Below you'll find the Poisson's ratio and Young's modulus of 15 crystals that contain aluminium. Everything was calculated in VASP 6.6.1 at the PBEsol level. The mean atomic mass follows directly from the chemical formula, so no calculation was needed for it.

```
crystal       structure  mean atomic mass (u)  Poisson's ratio  Young's modulus (GPa)
Sc2AlGaN4            Cm                 30.33             0.24                    339
BaSrNbAlO6        F-43m                 44.08             0.24                    272
NbAlO4             C2/c                 30.65             0.31                    259
TiAl3            I4/mmm                 32.20             0.18                    217
ScAlN2             C2/m                 24.99             0.31                    215
Ti2TaAl5         P4/mmm                 51.45             0.23                    203
Al3Ru3W2          P-6m2                 93.98             0.36                    197
MgAl3Si8           R-3m                 27.49             0.25                    117
Al3CuP2S2         P-4m2                 33.82             0.31                    102
Al3BiO6              C2                 38.59             0.29                     87
Al4Sb2AsP          P3m1                 57.17             0.28                     83
AlGaIn2SbAs3       Pmm2                 84.11             0.28                     77
AlCuTe2          Pmn2_1                 86.43             0.31                     61
AlGa2In3Sb6        P31m                103.45             0.28                     61
AlCuSe2            R-3m                 62.12             0.38                     47
```

Of all the crystals listed, Sc2AlGaN4 comes out with the highest Young's modulus, 339 GPa, while AlCuSe2 has the lowest, 47 GPa. Crystals with a higher Young's modulus mostly have a lower mean atomic mass. It doesn't hold for BaSrNbAlO6 compared with MgAl3Si8. Its Young's modulus is higher (272 GPa against 117 GPa), yet its mean atomic mass, at 44.08 u, is higher than that of MgAl3Si8, at 27.49 u. Take the 3 crystals that contain copper: mean Young's modulus 70 GPa. The others: mean Young's modulus 177 GPa.